**Calculated elastic constant C44 and shear modulus of crystals that contain arsenic**

We begin with a table of 9 crystals that contain arsenic and their elastic constant C44 and shear modulus. The values come from calculations with SevenNet-0, carried out in SevenNet.

```
crystal,C44 (GPa),shear modulus (GPa)
ZrHfAsC (P4/mmm),61,84
Al5AsP2N2 (R3m),35,33
Ga2AsP (R3m),26,28
ScMn2AlAs (I4mm),20,21
Y2Si3As4O3 (P-42_1m),18,17
GaIn6As7 (R3m),16,18
ZnGeAsP (R3m),16,13
AlIn2Sb2As (P3m1),13,14
MgSnAs2 (R3m),9,13
```

Crystals with a higher elastic constant C44 tend to have a higher shear modulus as well. ZnGeAsP and AlIn2Sb2As are one example that goes against this tendency. ZnGeAsP has the higher elastic constant C44 (16 GPa against 13 GPa), but its shear modulus is lower: 13 GPa against 14 GPa.